This data set lists the volume per atom and effective electron mass of 7 crystals that contain nitrogen. All values were calculated with PBEsol in VASP 6.6.1.

```json
[
  {"crystal": "Sc2AlIn2N5 (Cm)", "volume per atom (Å³)": 11.210, "electron mass (mₑ)": 0.56},
  {"crystal": "NaH2N (Fddd)", "volume per atom (Å³)": 11.101, "electron mass (mₑ)": 0.43},
  {"crystal": "Sc2BN3 (P6_3mc)", "volume per atom (Å³)": 11.644, "electron mass (mₑ)": 0.40},
  {"crystal": "Sc3Al2GaN6 (Pmm2)", "volume per atom (Å³)": 10.022, "electron mass (mₑ)": 0.35},
  {"crystal": "YAl2BN4 (Pm)", "volume per atom (Å³)": 11.986, "electron mass (mₑ)": 0.34},
  {"crystal": "Sc3Ga4InN8 (P1)", "volume per atom (Å³)": 12.885, "electron mass (mₑ)": 0.25},
  {"crystal": "YScIn2N4 (Pmm2)", "volume per atom (Å³)": 12.667, "electron mass (mₑ)": 0.22}
]
```

- On the whole, volume per atom and effective electron mass move in opposite directions: where the volume per atom is larger, the effective electron mass tends to be smaller.
- Sc2AlIn2N5 and Sc3Al2GaN6 go against this tendency. The volume per atom of Sc2AlIn2N5 is larger (11.210 Å³ compared with 10.022 Å³), but its effective electron mass, at 0.56 mₑ, is larger than the 0.35 mₑ of Sc3Al2GaN6.
- The values of volume per atom span from 10.022 Å³ (Sc3Al2GaN6) up to 12.885 Å³ (Sc3Ga4InN8).